**Crystals of space group P-6m2: shear modulus and minimum optical phonon frequency**

For 10 crystals of space group P-6m2, shear modulus and minimum optical phonon frequency were calculated with PBEsol, using the unnamed plane-wave code. The results are tabulated below.

```json
[
  {"crystal": "W3Mo2C5", "shear modulus (GPa)": 287, "min. optical phonon at Γ (cm⁻¹)": 100.8},
  {"crystal": "VWN2", "shear modulus (GPa)": 246, "min. optical phonon at Γ (cm⁻¹)": 214.9},
  {"crystal": "Nb4MoC2N3", "shear modulus (GPa)": 203, "min. optical phonon at Γ (cm⁻¹)": 109.7},
  {"crystal": "HfTi2NbN4", "shear modulus (GPa)": 162, "min. optical phonon at Γ (cm⁻¹)": 96.0},
  {"crystal": "NbCo6W", "shear modulus (GPa)": 146, "min. optical phonon at Γ (cm⁻¹)": 123.5},
  {"crystal": "Sc2AlGaO6", "shear modulus (GPa)": 95, "min. optical phonon at Γ (cm⁻¹)": 125.0},
  {"crystal": "Nb4Se3S", "shear modulus (GPa)": 90, "min. optical phonon at Γ (cm⁻¹)": 91.2},
  {"crystal": "CuAuSn2", "shear modulus (GPa)": 30, "min. optical phonon at Γ (cm⁻¹)": 49.1},
  {"crystal": "Al3Cd", "shear modulus (GPa)": 24, "min. optical phonon at Γ (cm⁻¹)": 57.8},
  {"crystal": "LaScIn2O6", "shear modulus (GPa)": 23, "min. optical phonon at Γ (cm⁻¹)": -257.5}
]
```

The highest minimum optical phonon frequency in the table belongs to VWN2 (214.9 cm⁻¹), the lowest to LaScIn2O6 (-257.5 cm⁻¹). The table shows a tendency for minimum optical phonon frequency to follow shear modulus. Crystals with a higher shear modulus mostly have a higher minimum optical phonon frequency. An exception: W3Mo2C5 has a higher shear modulus than Sc2AlGaO6 (287 GPa, 95 GPa), while its minimum optical phonon frequency of 100.8 cm⁻¹ is lower than the 125.0 cm⁻¹ of Sc2AlGaO6. In the phonon frequency table, a negative value marks an imaginary frequency, so the structure is not stable as given.